The density of states near the Fermi level, change in volume per atom and distance to the site's neighbours of point defects in crystals that contain palladium

This table contains the density of states near the Fermi level, change in volume per atom and distance to the site's neighbours of 11 point defects in crystals that contain palladium. All values were obtained from calculations with PBE in VASP 6.6.1.

```
crystal   crystal structure                                           defect  DOS within 0.4 eV of the Fermi level (states/eV per atom)  change in volume (%)  mean distance to neighbours (Å)
PdSe2                  Pa-3                                           25% Co                                                        0.6                 -5.36                           2.4330
BaPd2P2              P4/mmm                                           25% La                                                        0.3                 -3.75                           3.4239
PdPtSi         half-Heusler                       Ni-doped, cell of 24 atoms                                                        0.4                 -1.11                           2.4197
LiMgHgPd              F-43m                       Au-doped, cell of 32 atoms                                                        0.3                 -0.78                           2.7900
PdBi              NiAs type                       Cd-doped, cell of 32 atoms                                                        0.5                 -0.77                           2.8547
LiTlPd2              I4/mmm                       Cd-doped, cell of 32 atoms                                                        0.3                 -0.51                           2.8469
InPd                 P4/mmm  12.5% Hg, +1% biaxial strain in the (001) plane                                                        0.4                 -0.12                           2.9425
CoNiPd2              P4/mmm                                           25% Cu                                                        1.3                  0.47                           2.6812
TiAlPdAs             Pmn2_1                                           25% Zn                                                        0.7                  0.59                           2.8604
Sr2InPd2               C2/c                                           25% Ag                                                        0.5                  2.85                           2.8856
CoPdO2                 R-3m                       Sb-doped, cell of 28 atoms                                                        0.4                  5.34                           2.0367
```

The distance to the site's neighbours does not appear to follow the density of states near the Fermi level in any consistent way across this set of crystals. Of the crystals in the table, BaPd2P2 with 25% La has the largest distance to the site's neighbours (3.4239 Å) and Sb-doped CoPdO2 the smallest (2.0367 Å).